This table gives calculated density and formation energy for 14 crystals of space group P2/m. The calculations used PBEsol and were run in VASP 6.6.1.

```
crystal      density (g/cm³)  formation energy (eV/atom)
Ta5W                    17.4                       -0.02
TaNbW2                  16.2                       -0.06
Co4PdPt2Rh              13.6                        0.03
Cr3WSb4                  8.7                        0.28
IrRu3O8                  8.3                       -1.10
ZrNb7N8                  8.3                       -1.31
Al8CoNi4Pt               6.3                       -0.67
ZrHf3S8                  5.7                       -1.49
Ge2Sn4Se3S3              5.6                       -0.36
MgScTe2I                 5.3                       -0.86
Y3Sc2BN6                 5.1                       -1.18
Na3Fe3GeO8               4.5                       -1.52
Sc5AlN6                  4.3                       -1.92
NaMgHI2                  3.9                       -0.89
```

Cr3WSb4 has the highest formation energy in the table, at 0.28 eV/atom. Sc5AlN6 has the lowest formation energy, at -1.92 eV/atom. Ordering the crystals by rising density puts them roughly in order of rising formation energy too. ZrNb7N8 and MgScTe2I run the other way. The density of ZrNb7N8, at 8.3 g/cm³, is higher than the 5.3 g/cm³ of MgScTe2I, yet the formation energy of ZrNb7N8 is lower, at -1.31 eV/atom against -0.86 eV/atom. ZrHf3S8 and Ge2Sn4Se3S3 are almost level in density, at 5.7 g/cm³ and 5.6 g/cm³. In formation energy they are well apart, at -1.49 eV/atom and -0.36 eV/atom. The mean formation energy is 0.07 eV/atom among the 3 crystals that contain tungsten and -1.02 eV/atom among the others.

Keep in mind that some of these crystals have only been described on paper. The calculations do not tell us whether all of them can be made.